The 13 crystals that contain molybdenum in the table were treated with PBE in GPAW, and their minimum optical phonon frequency and density of states near the Fermi level are given as calculated.

```
crystal,min. optical phonon at Γ (cm⁻¹),DOS within 0.2 eV of the Fermi level (states/eV per atom)
GaMo2 (P6_3/mmc),-76,0.87
HfMo (Cmmm),99,1.09
TiMoGe2 (P-6m2),116,0.59
WMoSiC (Pmm2),120,0.48
ZrMoSi (Fmmm),124,0.78
MoSiC2 (R3m),139,0.41
TiAlCoMo (F-43m),140,1.07
TiCoPtMo (F-43m),144,1.19
Mo3Si (Fm-3m),160,0.74
TiCoNiMo (F-43m),166,1.33
MoGe2 (I4/mmm),184,0.25
TiMo2 (CdI2 type),189,1.08
NbMo2 (CdI2 type),197,0.56
```

At the top of the minimum optical phonon frequency scale stands NbMo2 with 197 cm⁻¹, at the bottom GaMo2 with -76 cm⁻¹. Between the density of states near the Fermi level and the minimum optical phonon frequency of these crystals there is no clear connection. Negative entries in the phonon table denote imaginary frequencies. Any such entry indicates that the structure is unstable in the given form.